# Elastic constant C13 and shear modulus of crystals of four elements

What follows are the calculated elastic constant C13 and shear modulus of 16 crystals of four elements. The method was PET-MAD-S 1.6, and the program was UPET 0.3.1.

| crystal | structure | C13 (GPa) | shear modulus (GPa) |
|---|---|---|---|
| CsTi2PC | P4mm | 13.36 | 10.0 |
| Cs2AgAsCl6 | P4/mmm | 13.10 | 13.8 |
| Tl2SnAs2S6 | P-3 | 13.48 | 14.7 |
| BeAg2SnSe4 | I-42m | 42.72 | 19.3 |
| TlCuSeS | P-4 | 54.35 | 20.8 |
| AlIn2Sb2P | P3m1 | 33.13 | 23.3 |
| AlGa2In3Sb6 | P3m1 | 22.98 | 25.1 |
| TiTlCuN2 | P-4m2 | 36.71 | 32.0 |
| AlGa7Sb4As4 | P3m1 | 24.87 | 34.1 |
| AlIn2As2N | P3m1 | 44.70 | 34.3 |
| Ca2WMoO8 | I-4 | 51.42 | 38.9 |
| Al2InBAs4 | P3m1 | 37.79 | 39.5 |
| AlGa2AsP2 | P3m1 | 34.69 | 45.3 |
| YAlIn2N4 | P3m1 | 100.55 | 46.7 |
| HfRuWC | P-6m2 | 167.95 | 106.7 |
| ZrTi2WC4 | I-4m2 | 87.37 | 167.4 |

The elastic constant C13 is highest for HfRuWC (167.95 GPa) and lowest for Cs2AgAsCl6 (13.10 GPa). As a rule, the elastic constant C13 is higher where the shear modulus is higher. Compare AlGa2AsP2 with TlCuSeS. The shear modulus is 45.3 GPa for AlGa2AsP2 and 20.8 GPa for TlCuSeS. The elastic constant C13 is 34.69 GPa for AlGa2AsP2 and 54.35 GPa for TlCuSeS. So AlGa2AsP2 has the higher shear modulus but the lower elastic constant C13. The tendency also breaks down for AlGa7Sb4As4 and BeAg2SnSe4. With 34.1 GPa, AlGa7Sb4As4 has a higher shear modulus than BeAg2SnSe4, which has 19.3 GPa. Even so, the elastic constant C13 of AlGa7Sb4As4 is lower, at 24.87 GPa versus 42.72 GPa. Crystals that contain tungsten number 3 here. They have a mean elastic constant C13 of 102.25 GPa, while the others have one of 36.34 GPa.